The following table covers 9 tin-doped crystals. Their change in volume per atom, density of states near the Fermi level and distance to the site's neighbours are not measured values but results of rev-vdW-DF2 calculations that I carried out with VASP.

```
crystal     crystal structure                                                              defect  change in volume (%)  DOS within 0.4 eV of the Fermi level (states/eV per atom)  mean distance to neighbours (Å)
VSbSe4                  P-6m2  Sn-doped, +2% biaxial strain in the (0001) plane, cell of 24 atoms                  0.62                                                      0.601                             2.75
TaCrS4                  P-6m2                                          Sn-doped, cell of 24 atoms                  6.39                                                      0.586                             2.55
TiSe2               CdI2 type                                          Sn-doped, cell of 27 atoms                  3.25                                                      0.401                             2.71
HfTe2               CdI2 type                                          Sn-doped, cell of 27 atoms                 -1.76                                                      0.375                             3.01
ZrTiTeSe3                  Pm                                          Sn-doped, cell of 24 atoms                  3.04                                                      0.341                             2.81
AlAgSb2Te5               P3m1                                          Sn-doped, cell of 36 atoms                  1.41                                                      0.281                             3.06
PtSe2               CdI2 type                                          Sn-doped, cell of 27 atoms                  0.61                                                      0.260                             2.68
PdPtS4                   P2/m                                          Sn-doped, cell of 24 atoms                  5.31                                                      0.204                             2.56
PtSeS                    P3m1                                          Sn-doped, cell of 27 atoms                  6.54                                                      0.153                             2.62
```

Of the crystals in the table, Sn-doped PtSeS has the largest change in volume per atom (6.54 %) and Sn-doped HfTe2 the smallest (-1.76 %). A larger distance to the site's neighbours usually goes with a smaller change in volume per atom in this table. The tendency does not hold for Sn-doped ZrTiTeSe3 and Sn-doped PtSe2. The distance to the site's neighbours is 2.81 Å for Sn-doped ZrTiTeSe3 and 2.68 Å for Sn-doped PtSe2, so it is larger for Sn-doped ZrTiTeSe3, whereas the change in volume per atom of Sn-doped ZrTiTeSe3 (3.04 %) is larger than that of Sn-doped PtSe2 (0.61 %).